Summary of density of states near the Fermi level, Fermi velocity and formation energy for crystals of space group Cmmm

This table holds calculated density of states near the Fermi level, Fermi velocity and formation energy for 12 crystals of space group Cmmm, obtained with PBE in SIESTA 5.4.2.

| crystal | DOS within 0.2 eV of the Fermi level (states/eV per atom) | mean Fermi velocity (×10⁵ m/s) | formation energy (eV/atom) |
|---|---|---|---|
| TaV | 1.71 | 3.929 | 0.086 |
| AgIr3 | 1.62 | 3.103 | 0.396 |
| Co2NiPt | 1.13 | 3.115 | -0.013 |
| MnFe3 | 0.96 | 2.981 | 0.046 |
| MnMo | 0.95 | 4.332 | 0.117 |
| FeCo | 0.81 | 3.785 | -0.034 |
| NbAg | 0.77 | 5.344 | 0.253 |
| TaW | 0.76 | 6.302 | -0.061 |
| AlNiCu2 | 0.52 | 4.716 | -0.166 |
| W3Mo | 0.49 | 7.385 | 0.005 |
| TaMo3 | 0.48 | 6.879 | -0.068 |
| TaAl | 0.36 | 5.696 | -0.226 |

As a tendency, crystals with a higher density of states near the Fermi level also showed a higher formation energy. Co2NiPt and NbAg went against this. Co2NiPt had the higher density of states near the Fermi level, 1.13 states/eV per atom against 0.77 states/eV per atom, but its formation energy, -0.013 eV/atom, was lower than the 0.253 eV/atom of NbAg. NbAg and TaW had nearly the same density of states near the Fermi level, 0.77 states/eV per atom and 0.76 states/eV per atom, but clearly different formation energy: 0.253 eV/atom against -0.061 eV/atom.